## Calculated density and volume per atom for crystals of space group Cm

For 11 crystals of space group Cm, the density and volume per atom were calculated with MACE-MPA-0+D3(BJ) using MACE, and the results are given below. The mean atomic mass was not a result of the calculations. It followed directly from the formula.

```
crystal,density (g/cm³),volume per atom (Å³),mean atomic mass (u)
Al2Ga2SiO8,4.40,10.1,26.88
AlGa3O6,5.33,10.3,33.21
InAlN2,5.52,12.8,42.45
Al2BSbAs2,4.45,20.9,56.06
ZrHfN2O,8.70,12.0,62.75
Hf2TiSnS8,5.13,21.0,65.00
WMoSeS3,6.82,18.5,75.82
BiSb3Te3Se2S,6.47,29.4,114.71
Sb4AsTe4Br,6.26,30.6,115.23
Bi3Sb3Te5Se4,7.03,30.6,129.74
Bi3SbTe6,7.54,33.4,151.43
```

Crystals with a higher mean atomic mass mostly had a higher density as well. One exception was Sb4AsTe4Br: its mean atomic mass was higher than that of ZrHfN2O (115.23 u against 62.75 u), yet its density was lower (6.26 g/cm³ against 8.70 g/cm³). The volume per atom explained why Sb4AsTe4Br was less dense than ZrHfN2O in spite of its heavier atoms. It was 30.6 Å³ for Sb4AsTe4Br and only 12.0 Å³ for ZrHfN2O. Averaged over the 4 crystals that contain aluminium, the density was 4.92 g/cm³. For the remaining crystals the mean was 6.85 g/cm³.